Here are 11 crystals that contain zinc with their minimum direct gap, density and volume per atom, calculated with revPBE+D3 using SIESTA 5.4.2. The average atomic mass column needs no calculation beyond the formula itself.

```
crystal	structure	minimum direct gap (eV)	density (g/cm³)	volume per atom (Å³)	mean atomic mass (u)
ZnCdTe2	P-4m2	1.1	5.6	31.9	108.25
Zn3CdTe4	Pm	1.2	5.5	30.6	102.37
MgZnTe2	P-4m2	1.9	4.6	31.2	86.22
Zn3CdSe4	Pm	1.3	5.3	24.4	78.05
Zn3TeSeS	P3m1	0.7	5.2	23.2	72.46
Zn3CdS4	Pm	2.1	4.3	20.9	54.60
ZnCdO2	P-4m2	0.2	6.0	14.6	52.45
ZnO	wurtzite	1.1	5.5	12.4	40.69
CaZnO2	P3m1	2.0	3.8	14.9	34.36
MgZnO2	R3m	1.8	4.1	12.4	30.42
MgZnO2	P3m1	2.0	4.1	12.3	30.42
```

On the whole, the density falls as the minimum direct gap rises in this table. Zn3CdTe4 doesn't follow this. Its minimum direct gap is larger than that of Zn3TeSeS (1.2 eV against 0.7 eV), yet its density, 5.5 g/cm³, is higher than the 5.2 g/cm³ of Zn3TeSeS. Each step down the group in Zn3CdS4 2.1 eV, Zn3CdSe4 1.3 eV, Zn3CdTe4 1.2 eV gives a lower value of the minimum direct gap.